For 7 crystals that contain antimony, the table reports the band gaps. These are calculated values: Quantum ESPRESSO was used with RPBE throughout. All crystal structures in this set come from an earlier relaxation with r2SCAN. The mean atomic mass in the table is not a result of the calculations. It follows directly from the chemical formula.

| crystal | structure | band gap (eV) | mean atomic mass (u) |
|---|---|---|---|
| Ga2In4Sb3As3 | C2 | 0.0 | 99 |
| La5Sb3 | P6_3/mcm | 0.0 | 132 |
| Li6BiSb | R-3m | 0.5 | 47 |
| Al8In2Sb5P5 | Cm | 0.6 | 60 |
| Ca4Sb2O | I4/mmm | 1.0 | 60 |
| Au4SnSb | R3 | 0.0 | 171 |
| Ca4BiSbO | Cmcm | 0.9 | 72 |

As a general tendency, the mean atomic mass is lower where the band gap is larger. Compare Ca4BiSbO with Li6BiSb. Although Ca4BiSbO has the larger band gap (0.9 eV, against 0.5 eV for Li6BiSb), its mean atomic mass of 72 u is higher than the 47 u of Li6BiSb.

Not every crystal here is known to be makeable. Calculations like these cannot settle that, and some of the crystals exist only on paper.